# Shear modulus and Debye temperature of crystals of space group Amm2

This memo reports shear modulus and Debye temperature for 11 crystals of space group Amm2. All values come from PET-MAD-S 1.6 calculations in UPET 0.3.1.

```
crystal      shear modulus (GPa)  elastic Debye temperature (K)
PdPtGe                     29.08                            200
TiNbSi4                    94.18                            593
VTlF8                      20.02                            279
InAg7Au2Sn2                15.16                            149
AlIn3SbP3                  28.56                            278
Hf3Nb5C5N3                149.63                            568
Zn3CdSeS3                  26.34                            285
TlSbF8                     16.38                            235
VAlPb2O6                   57.02                            382
Al5GaN6                   120.95                            844
BaLaAuSi3                  36.40                            274
```

In general, where the Debye temperature is higher, the shear modulus is higher too. VTlF8 and PdPtGe go the other way. VTlF8 has the higher Debye temperature, 279 K against 200 K, and still its shear modulus is lower, 20.02 GPa against 29.08 GPa. Hf3Nb5C5N3 tops the table in shear modulus with 149.63 GPa. InAg7Au2Sn2 sits at the bottom with 15.16 GPa. Whether all of these crystals can be made lies outside what these calculations show, and some of them exist only on paper.